Elemental crystals: mean nearest-neighbour distance and density

The table lists mean nearest-neighbour distance and density for 8 elemental crystals, calculated with EAM in LAMMPS 22 Jul 2025.

| crystal | mean nearest-neighbour distance (Å) | density (g/cm³) |
|---|---|---|
| Mg (R-3m) | 3.1781 | 1.8 |
| Ni (Cmcm) | 2.3935 | 8.5 |
| Pb (bcc) | 3.4319 | 11.1 |
| Pd (P6_3/mmc) | 2.7440 | 12.0 |
| Pt (P6_3/mmc) | 2.7540 | 21.4 |
| Ni (R-3m) | 2.4868 | 8.9 |
| Ta (hcp) | 2.9556 | 16.3 |
| Pt (bcc) | 2.6968 | 21.5 |

Sorting by mean nearest-neighbour distance gives no clear pattern in density. For Pd and Pt (P6_3/mmc), mean nearest-neighbour distance is almost the same (2.7440 Å, 2.7540 Å), while density is clearly not (12.0 g/cm³, 21.4 g/cm³). Mean nearest-neighbour distance ranges from 2.3935 Å for Ni (Cmcm) to 3.4319 Å for Pb.